Here we compare 14 crystals of the CsCl type in terms of their lattice parameter a, elastic constant C44 and electron mean free path at 300 K. The values were computed with r2SCAN, using the unnamed code.

```
crystal  a (Å)  C44 (GPa)  electron mean free path at 300 K (nm)
AlCo      2.82     163.05                                   86.0
GaRu      3.00     123.79                                    5.9
ScAl      3.37      99.06                                   13.6
GaNi      2.88      97.72                                    9.2
ZrRu      3.26      68.87                                   35.3
ScCd      3.52      63.43                                    6.7
MgSc      3.60      60.00                                    5.4
YMg       3.82      45.42                                    4.1
YRh       3.42      37.85                                   25.3
LaMg      3.98      37.08                                    2.9
LiAg      3.14      31.98                                   14.3
LiMg      3.43      29.87                                   16.6
LiLu      3.62      29.59                                    6.8
SrCd      4.04      21.52                                    7.7
```

The elastic constant C44 and the lattice parameter a broadly run against each other: where the elastic constant C44 is higher, the lattice parameter a is usually smaller. One exception is ScCd: its elastic constant C44 of 63.43 GPa is higher than that of LiAg (31.98 GPa), but its lattice parameter a, 3.52 Å, is larger than the 3.14 Å of LiAg. If we separate out the 4 crystals that contain magnesium, their mean lattice parameter a comes to 3.71 Å, while the rest average 3.31 Å. Of the crystals in the table, SrCd has the largest lattice parameter a, at 4.04 Å, and AlCo the smallest, at 2.82 Å.